## Crystals of space group P4/mmm: mean nearest-neighbour distance, Debye temperature and bulk modulus

Table lists 12 crystals of space group P4/mmm with mean nearest-neighbour distance, Debye temperature and bulk modulus, calculated with PBEsol in VASP 6.6.1. Mean atomic mass: taken from the formula, not computed.

| crystal | mean atomic mass (u) | mean nearest-neighbour distance (Å) | elastic Debye temperature (K) | bulk modulus (GPa) |
|---|---|---|---|---|
| Nb2CN | 53 | 2.20 | 723.5 | 328.5 |
| YMgNO | 36 | 2.25 | 698.2 | 157.5 |
| YSc2InN4 | 44 | 2.31 | 670.4 | 188.3 |
| ZnAlRh2 | 75 | 2.57 | 468.3 | 208.8 |
| CoPdSi4 | 46 | 2.34 | 430.9 | 164.3 |
| Mg4GeSn | 48 | 2.81 | 359.7 | 47.8 |
| Y2SeS | 72 | 2.79 | 322.3 | 94.8 |
| Ca2TeS | 60 | 3.00 | 319.0 | 47.8 |
| Y2CuIr | 108 | 2.94 | 267.4 | 109.8 |
| MnSn2 | 97 | 2.76 | 217.6 | 60.8 |
| Pb2SeS | 131 | 3.00 | 215.3 | 56.5 |
| K2PdBr4 | 72 | 2.70 | 143.6 | 12.3 |

The highest Debye temperature belongs to Nb2CN (723.5 K) and the lowest to K2PdBr4 (143.6 K). Crystals with a higher Debye temperature mostly have a higher bulk modulus as well.

Mg4GeSn and Y2CuIr go against the trend. Debye temperature: 359.7 K and 267.4 K. Bulk modulus: 47.8 GPa and 109.8 GPa, so the bulk modulus of Mg4GeSn is lower. One more deviation concerns YMgNO and ZnAlRh2. Of the two, YMgNO has the higher Debye temperature, 698.2 K to 468.3 K. Its bulk modulus (157.5 GPa) is nevertheless lower than that of ZnAlRh2 (208.8 GPa). Mean Debye temperature: 697.4 K for the 3 crystals that contain nitrogen, 304.9 K for the others.